VASP was used with HSE06 to calculate the elastic constant C13 and volume per atom of the 10 crystals of three elements tabulated below. Mean atomic masses are included for reference and are derived from the formulae, not from the calculations.

```
crystal	C13 (GPa)	volume per atom (Å³)	mean atomic mass (u)
B2AsN (P-4m2)	115.2	9.42	28
ZrSiO4 (I4_1/amd)	155.9	10.89	31
ZrSiS4 (I4_1/amd)	62.6	21.04	41
MgCdS2 (P-4m2)	52.1	24.03	50
ScCuSe2 (R-3m)	43.5	25.32	67
ZrSiSe4 (I4_1/amd)	50.2	24.72	73
CdSiAs2 (I-42d)	55.4	23.91	73
MgCdSe2 (P-4m2)	43.1	27.61	74
Cd2TeS (I-42d)	42.2	30.04	96
MgCdTe2 (P-4m2)	32.6	34.48	98
```

There is a broad tendency for a larger volume per atom to go with a lower elastic constant C13. ZrSiO4 and B2AsN go against this tendency. The volume per atom of ZrSiO4 is larger (10.89 Å³ compared with 9.42 Å³), but its elastic constant C13, at 155.9 GPa, is higher than the 115.2 GPa of B2AsN. Taking only the 5 crystals that contain cadmium, the mean elastic constant C13 comes to 45.1 GPa. The other crystals give a mean of 85.5 GPa.